**Table of maximum gap near the Fermi level and maximum atomic spin moment for point defects in crystals that contain gallium**

The table lists the maximum gap near the Fermi level and maximum atomic spin moment of 7 point defects in crystals that contain gallium, calculated with HSE06@PBE in GPAW. Atomic positions and cell parameters were taken from earlier relaxations with r2SCAN.

```
crystal   crystal structure                                      defect  max. gap near the Fermi level (eV)  max. spin moment of an atom (μB)
ZnGa2S4                 I-4  Ga vacancy (site 2 of 2), cell of 34 atoms                                 2.4                               0.3
Ga2O3                  Ia-3  Ga vacancy (site 1 of 2), cell of 39 atoms                                 2.3                               0.4
Ga3InO6                  Cm                   P-doped, cell of 30 atoms                                 1.8                               0.3
Ga6Se5S                   –           As-doped, sheet, cell of 36 atoms                                 1.7                               0.2
GaSe                      –           As-doped, sheet, cell of 36 atoms                                 1.6                               0.2
GaInS2                    –           Cd-doped, sheet, cell of 36 atoms                                 1.5                               0.1
Ga2HgSe4                I-4                  Sb-doped, cell of 35 atoms                                 0.8                               0.2
```

A larger maximum atomic spin moment is mostly accompanied by a larger maximum gap near the Fermi level in this table. One deviation concerns the Ga vacancy in Ga2O3 and the Ga vacancy in ZnGa2S4: with 0.4 μB against 0.3 μB, the Ga vacancy in Ga2O3 has the larger maximum atomic spin moment, yet its maximum gap near the Fermi level, 2.3 eV, is smaller than the 2.4 eV of the Ga vacancy in ZnGa2S4. The maximum gap near the Fermi level ranges from 0.8 eV for Sb-doped Ga2HgSe4 to 2.4 eV for the Ga vacancy in ZnGa2S4.